## Electron affinity, band gap and ionisation energy across films with (11-20) faces

Below are the electron affinity, band gap and ionisation energy of 8 films with (11-20) faces, each calculated with PBE using SIESTA. Structures had been relaxed with r2SCAN prior to these runs.

```
crystal            crystal structure    film  electron affinity (eV)  band gap (eV)  ionisation energy (eV)
Rb2PdC2(11-20)                 P-3m1  10.7 Å                     0.5            1.5                     2.0
K2PtC2(11-20)                  P-3m1  10.4 Å                     1.1            0.7                     1.9
Na2PtC2(11-20)                 P-3m1   4.5 Å                     1.7            0.9                     2.6
Zn5Te4Se(11-20)                  R3m   4.2 Å                     2.7            2.8                     5.5
KNO3(11-20)                      R3m   8.3 Å                     2.8            3.0                     5.8
InP(11-20)                  wurtzite   8.4 Å                     3.7            1.7                     5.3
AlGa2Sb2As(11-20)               P3m1   8.5 Å                     3.8            0.9                     4.6
ZnCdSeS(11-20)                   R3m   6.0 Å                     3.8            2.1                     5.8
```

Averaged over the 3 crystals that contain carbon, the electron affinity is 1.1 eV, against 3.4 eV for the rest. As a rule, the ionisation energy is higher where the electron affinity is larger, with some exceptions. AlGa2Sb2As(11-20) and KNO3(11-20) do not fit the tendency. With 3.8 eV against 2.8 eV, AlGa2Sb2As(11-20) has the larger electron affinity, while its ionisation energy of 4.6 eV is lower than the 5.8 eV of KNO3(11-20).